## Calculated formation energy and density of states near the Fermi level for crystals of space group P-4m2 that contain antimony

This table holds formation energy and density of states near the Fermi level for 6 crystals of space group P-4m2 that contain antimony. The values come from LDA calculations run in SIESTA 5.4.2. Unlike the other columns, the mean atomic mass comes from the formula and was not calculated.

| crystal | formation energy (eV/atom) | DOS within 0.2 eV of the Fermi level (states/eV per atom) | mean atomic mass (u) |
|---|---|---|---|
| Ag2Au2PdSb | 0.30 | 0.40 | 140 |
| BSbP2 | 0.15 | 0.32 | 49 |
| AlSbAs2 | 0.05 | 0.34 | 75 |
| Au2PdSn2Sb | 0.03 | 0.39 | 143 |
| In2Au2PdSb | -0.03 | 0.35 | 142 |
| Al2Au2PdSb | -0.12 | 0.30 | 113 |

Crystals with a higher mean atomic mass mostly have a higher density of states near the Fermi level as well. The tendency does not hold for Au2PdSn2Sb and Ag2Au2PdSb. The mean atomic mass of Au2PdSn2Sb is higher, at 143 u against 140 u, but its density of states near the Fermi level is lower: 0.39 states/eV per atom against 0.40 states/eV per atom. The density of states near the Fermi level ranges from 0.30 states/eV per atom for Al2Au2PdSb up to 0.40 states/eV per atom for Ag2Au2PdSb.